### Computed formation energy and mean nearest-neighbour distance for crystals of space group Pm that contain germanium

Here are 8 crystals of space group Pm that contain germanium. We calculated their formation energy and mean nearest-neighbour distance with LDA, using VASP.

| crystal | formation energy (eV/atom) | mean nearest-neighbour distance (Å) |
|---|---|---|
| TiNi2PdGe4 | -0.3402 | 2.413 |
| HfGe3Sn4N8 | -0.4035 | 1.949 |
| Pd3PtGe4 | -0.5264 | 2.471 |
| Ni4Si3Ge | -0.5458 | 2.261 |
| Ni3IrSi3Ge | -0.5744 | 2.302 |
| NiPt7Si6Ge2 | -0.6516 | 2.387 |
| HfTiSiGe | -0.7784 | 2.545 |
| SiGePb2O8 | -1.7541 | 1.917 |

The mean nearest-neighbour distance doesn't tell you much about the formation energy here. They aren't related in any clear way. Which crystal has the highest formation energy? That's TiNi2PdGe4, at -0.3402 eV/atom. The lowest belongs to SiGePb2O8, at -1.7541 eV/atom. There are 5 crystals here that contain silicon. On average their formation energy is -0.8609 eV/atom, against -0.4234 eV/atom for the remaining ones.

One thing to keep in mind. These calculations do not tell us whether every one of these crystals can be made. Some exist only on paper.